### Bulk modulus, density and Young's modulus across crystals that contain titanium

Table below has 7 crystals that contain titanium. Columns: bulk modulus, density and Young's modulus. All values calculated with r2SCAN+D3(BJ) in VASP.

```json
[
  {"crystal": "TiS2 (P6_3/mmc)", "bulk modulus (GPa)": 46.6, "density (g/cm³)": 3.222, "Young's modulus (GPa)": 59.88},
  {"crystal": "TiSeS (P-3m1)", "bulk modulus (GPa)": 40.9, "density (g/cm³)": 4.323, "Young's modulus (GPa)": 70.64},
  {"crystal": "TiTe2 (P6_3/mmc)", "bulk modulus (GPa)": 33.9, "density (g/cm³)": 6.029, "Young's modulus (GPa)": 44.75},
  {"crystal": "TiSe2 (CdI2 type)", "bulk modulus (GPa)": 37.9, "density (g/cm³)": 5.234, "Young's modulus (GPa)": 64.57},
  {"crystal": "TiSe2 (P6_3/mmc)", "bulk modulus (GPa)": 41.7, "density (g/cm³)": 5.145, "Young's modulus (GPa)": 52.77},
  {"crystal": "TiSe2 (P6_3mc)", "bulk modulus (GPa)": 37.2, "density (g/cm³)": 5.134, "Young's modulus (GPa)": 54.29},
  {"crystal": "TiTe2 (Pa-3)", "bulk modulus (GPa)": 58.6, "density (g/cm³)": 6.201, "Young's modulus (GPa)": 87.89}
]
```

Largest value of density is for TiTe2 (Pa-3) (6.201 g/cm³). Smallest is for TiS2 (3.222 g/cm³). Sorting by bulk modulus says little about density here. Down the group, density goes up every step: TiS2 3.222 g/cm³, TiSe2 (P6_3/mmc) 5.145 g/cm³, TiTe2 (P6_3/mmc) 6.029 g/cm³.